Here we have 21 crystals of space group P-4m2. For each one the table gives the band gap, shear modulus, volume per atom and entropy at 298 K. These are calculated values, from PBEsol runs in VASP 6.6.1.

| crystal | band gap (eV) | shear modulus (GPa) | volume per atom (Å³) | entropy at 298 K (J/(K·mol of atoms)) |
|---|---|---|---|---|
| ZnCd3S4 | 1.16 | 20.2 | 23.3 | 34.6 |
| MgCd3Te4 | 1.02 | 13.4 | 34.0 | 45.3 |
| Al3InSb4 | 0.91 | 26.5 | 30.6 | 36.0 |
| Al3GaSb4 | 0.78 | 29.4 | 29.2 | 34.6 |
| Cu2IBr | 0.73 | 14.7 | 24.0 | 44.3 |
| Cu2ICl | 0.71 | 13.4 | 22.3 | 43.0 |
| MgHgTe2 | 0.58 | 12.6 | 34.0 | 46.2 |
| Al2SbP | 0.52 | 35.6 | 24.6 | 27.5 |
| Na2MgZnAs2 | 0.52 | 23.4 | 21.2 | 35.3 |
| B2SbP | 0.47 | 111.5 | 14.5 | 15.5 |
| Si5Ge3 | 0.37 | 58.6 | 20.9 | 24.1 |
| TaNbRu2Sb2 | 0.36 | 73.6 | 19.1 | 31.3 |
| Ti2NiPtGe2 | 0.34 | 75.4 | 16.0 | 28.1 |
| ZnCd2HgTe4 | 0.29 | 16.0 | 32.7 | 47.4 |
| GaInN2 | 0.29 | 73.9 | 13.3 | 19.8 |
| AlGa3Sb4 | 0.28 | 30.7 | 28.8 | 37.3 |
| Nb2FeRuSb2 | 0.27 | 77.4 | 18.1 | 29.2 |
| Ga2SbP | 0.26 | 38.9 | 24.1 | 32.8 |
| Cd3HgTe4 | 0.24 | 14.1 | 34.3 | 48.9 |
| LuYPt2Sb2 | 0.15 | 53.9 | 22.8 | 39.3 |
| GaIn3As4 | 0.00 | 28.6 | 26.8 | 37.8 |

The entropy at 298 K and the shear modulus tend to move in opposite directions in this table. A crystal with a higher entropy at 298 K will most often have a lower shear modulus. A few may break the pattern. The trend does not hold for every pair. Compare LuYPt2Sb2 with ZnCd3S4. The entropy at 298 K of LuYPt2Sb2 is 39.3 J/(K·mol of atoms), that of ZnCd3S4 is 34.6 J/(K·mol of atoms). But the shear modulus of LuYPt2Sb2 is higher, at 53.9 GPa against 20.2 GPa. Another exception is ZnCd2HgTe4 compared with Cu2ICl. The entropy at 298 K of ZnCd2HgTe4 is higher (47.4 J/(K·mol of atoms) vs. 43.0 J/(K·mol of atoms)). Its shear modulus, however, is higher (16.0 GPa vs. 13.4 GPa). Start with the extremes. Cd3HgTe4 has the highest entropy at 298 K in the table, at 48.9 J/(K·mol of atoms). B2SbP has the lowest, at 15.5 J/(K·mol of atoms). In this table, 4 crystals contain tellurium. Their mean entropy at 298 K is 47.0 J/(K·mol of atoms). The remaining crystals average 32.4 J/(K·mol of atoms).